## Minimum optical phonon frequency and basal-plane Drude plasma energy of crystals of two elements

The table below lists the minimum optical phonon frequency and basal-plane Drude plasma energy of 8 crystals of two elements. All values were calculated with PBE+D3(BJ) in VASP.

| crystal | min. optical phonon at Γ (cm⁻¹) | basal-plane Drude plasma energy (eV) |
|---|---|---|
| LaI2 (I4/mmm) | 74.5 | 2.952 |
| InAg (WC type) | 76.4 | 7.574 |
| GaAg (WC type) | 83.1 | 7.693 |
| NbTe2 (CdI2 type) | 112.6 | 4.349 |
| GeSe2 (CdI2 type) | 112.8 | 2.070 |
| TiSe2 (CdI2 type) | 140.4 | 3.090 |
| VSe2 (CdI2 type) | 147.8 | 3.963 |
| FeS (P4/nmm) | 256.7 | 3.741 |

Among these crystals, the basal-plane Drude plasma energy is highest for GaAg, where it reaches 7.693 eV. It is lowest for GeSe2, at 2.070 eV. Sorting the crystals by minimum optical phonon frequency does not bring any order into the basal-plane Drude plasma energy. In this table, the two properties are not clearly related. For NbTe2 the minimum optical phonon frequency is 112.6 cm⁻¹, and for GeSe2 it is 112.8 cm⁻¹, which is very close. The basal-plane Drude plasma energy of the two is not close at all: 4.349 eV compared with 2.070 eV.